### Computed minimum direct gap, electron affinity and mean nearest-neighbour distance for films that contain nitrogen

Here are minimum direct gap, electron affinity and mean nearest-neighbour distance of 7 films that contain nitrogen. Every number comes from a PBEsol calculation in VASP.

```
crystal          crystal structure                    film  minimum direct gap (eV)  electron affinity (eV)  mean nearest-neighbour distance (Å)
In3As2N(11-20)                P3m1                   6.0 Å                     0.61                    4.54                               2.3749
AlIn2P2N(11-20)               P3m1                   7.7 Å                     0.94                    4.45                               2.2320
Ga2AsN(11-20)                 P3m1                   7.1 Å                     0.62                    4.37                               2.0309
AlGaAsN(11-20)                 R3m                   7.0 Å                     0.83                    4.08                               2.0206
ScAlIn2N4(010)                   –  9 Å, Al at the surface                     1.06                    4.00                               2.1630
GaBN2(11-20)                  P3m1                   5.7 Å                     1.95                    3.28                               1.5544
AlN(11-20)                P6_3/mmc                  13.2 Å                     2.07                    2.58                               1.8938
```

In most cases, the crystal with the larger minimum direct gap has the smaller electron affinity. The tendency breaks for AlIn2P2N(11-20) and Ga2AsN(11-20). Although the minimum direct gap of AlIn2P2N(11-20) (0.94 eV) is larger than that of Ga2AsN(11-20) (0.62 eV), the electron affinity of AlIn2P2N(11-20) (4.45 eV) is larger than that of Ga2AsN(11-20) (4.37 eV). For the 3 entries that contain arsenic, the average minimum direct gap comes to 0.69 eV, and for the remainder to 1.50 eV.